**Minimum direct gap, ionisation energy and electron affinity of films that contain silicon**

For 14 films that contain silicon, the minimum direct gap, ionisation energy and electron affinity were obtained from HSE06@PBE calculations carried out with GPAW 26.7.0, and the results are collected in the following table. Before the calculations, the structures were relaxed with PBE.

| crystal | crystal structure | film | minimum direct gap (eV) | ionisation energy (eV) | electron affinity (eV) |
|---|---|---|---|---|---|
| SnSiO4(100) | – | 9 Å, O at the surface | 3.587 | 8.779 | 5.192 |
| Si5PbC6(10-10) | P31m | 4.8 Å | 1.254 | 5.871 | 5.031 |
| SiPbC2(11-20) | P3m1 | 6.8 Å | 0.831 | 5.188 | 4.423 |
| Si3GeO8(100) | Cmmm | 9.1 Å | 4.825 | 9.147 | 4.321 |
| SiO2(001) | P4_32_12 | 5.3 Å | 5.241 | 9.354 | 4.118 |
| SiSe2(110) | I-42d | 6.3 Å | 2.779 | 6.779 | 4.017 |
| ZnSiN2(11-20) | R3m | 6.1 Å | 2.736 | 6.652 | 3.940 |
| MgSiSb2(010) | Pna2_1 | 9.0 Å | 1.489 | 5.236 | 3.928 |
| Si2Ge(001) | C2/c | 16.2 Å, H-capped | 1.298 | 4.725 | 3.553 |
| Si2Ge3Sn(100) | I-4m2 | 8.2 Å, H-capped | 1.487 | 4.729 | 3.242 |
| Si5Ge(100) | Imm2 | 7.8 Å, H-capped | 1.900 | 5.099 | 3.199 |
| SiGe3(10-10) | P6_3mc | 3.5 Å, H-capped | 2.371 | 5.318 | 2.966 |
| HfSiO4(110) | I4_1/amd | 11.7 Å | 6.268 | 9.179 | 2.911 |
| SiC(10-10) | wurtzite | 10.7 Å, H-capped | 4.022 | 5.527 | 1.783 |

At the upper end of the range of ionisation energies stands SiO2(001) with 9.354 eV, and at the lower end Si2Ge(001) with 4.725 eV. A larger minimum direct gap is usually accompanied by a higher ionisation energy in this table. An exception is Si5Ge(100) compared with Si5PbC6(10-10). Its minimum direct gap is larger: 1.900 eV versus 1.254 eV. Its ionisation energy is lower: 5.099 eV versus 5.871 eV. Si2Ge(001) and SiPbC2(11-20) also run against the tendency: the minimum direct gap is larger for Si2Ge(001), at 1.298 eV compared with 0.831 eV, while the ionisation energy of Si2Ge(001), 4.725 eV, is lower than that of SiPbC2(11-20), 5.188 eV. For the 4 crystals that contain oxygen, the ionisation energy averages 9.115 eV. The other crystals have a mean value of 5.512 eV.